The table below lists the minimum direct gap and ionisation energy I have calculated so far for 17 films with (010) faces, using PBEsol in the unnamed plane-wave code.

| crystal | crystal structure | film | minimum direct gap (eV) | ionisation energy (eV) |
|---|---|---|---|---|
| Pb3Se2S(010) | Immm | 9.1 Å | 0.726 | 4.448 |
| TlAgTe(010) | Pnma | 9.7 Å | 0.854 | 4.462 |
| Ge2SnTe2Se(010) | Cm | 4.2 Å | 0.619 | 4.502 |
| InI(010) | – | 12 Å, In at the surface | 1.453 | 4.564 |
| Sc2GeTe3Se(010) | Imm2 | 5.8 Å | 0.928 | 4.680 |
| Ge3SnTe2Se2(010) | Cm | 4.1 Å | 0.807 | 4.713 |
| Ga2HgSe2(010) | – | 9 Å, Se at the surface | 0.833 | 5.006 |
| Cd4PbS5(010) | C2/m | 7.8 Å | 1.119 | 5.026 |
| Mg3Cd2O5(010) | Immm | 4.4 Å | 1.749 | 5.143 |
| CdPbAsP(010) | Cc | 4.3 Å | 1.092 | 5.171 |
| Mg2Zn4Te3S3(010) | Cm | 18.5 Å | 1.351 | 5.273 |
| Na3Ag2Cl5(010) | Immm | 5.5 Å | 2.261 | 5.321 |
| Sc2TeS2(010) | Immm | 7.6 Å | 1.217 | 5.327 |
| Mg2Zn2CdTe5(010) | Imm2 | 6.7 Å | 1.858 | 5.365 |
| SrTaNO2(010) | Pmc2_1 | 11.5 Å | 1.856 | 5.529 |
| InAgS2(010) | Pna2_1 | 12.3 Å | 1.004 | 5.774 |
| LaTaO4(010) | C2/c | 17.1 Å | 3.763 | 6.896 |

I see a general tendency for a higher ionisation energy to go with a larger minimum direct gap. The trend does not hold for InAgS2(010) and Mg3Cd2O5(010). Although the ionisation energy of InAgS2(010) is higher (5.774 eV compared with 5.143 eV), its minimum direct gap of 1.004 eV is smaller than the 1.749 eV of Mg3Cd2O5(010). I also found CdPbAsP(010) and InI(010) to go against the trend. The ionisation energy of CdPbAsP(010) is higher, at 5.171 eV compared with 4.564 eV for InI(010), but its minimum direct gap is smaller, at 1.092 eV against 1.453 eV.